For 6 crystals of space group R32, the mean nearest-neighbour distance and density were computed at the PET-OMat-S level with UPET. The results are collected in the table.

```
crystal    mean nearest-neighbour distance (Å)  density (g/cm³)
Nb3Cr3Ga2                               2.5218            8.012
Nb3W5                                   2.6531           14.399
Lu2YAlO6                                1.9830            6.920
SnO2                                    1.9618            3.134
SiO2                                    1.6290            2.028
GeO2                                    1.7606            2.990
```

The ordering by mean nearest-neighbour distance and the ordering by density coincide for every crystal in the table. The mean nearest-neighbour distance ranges from 1.6290 Å for SiO2 to 2.6531 Å for Nb3W5.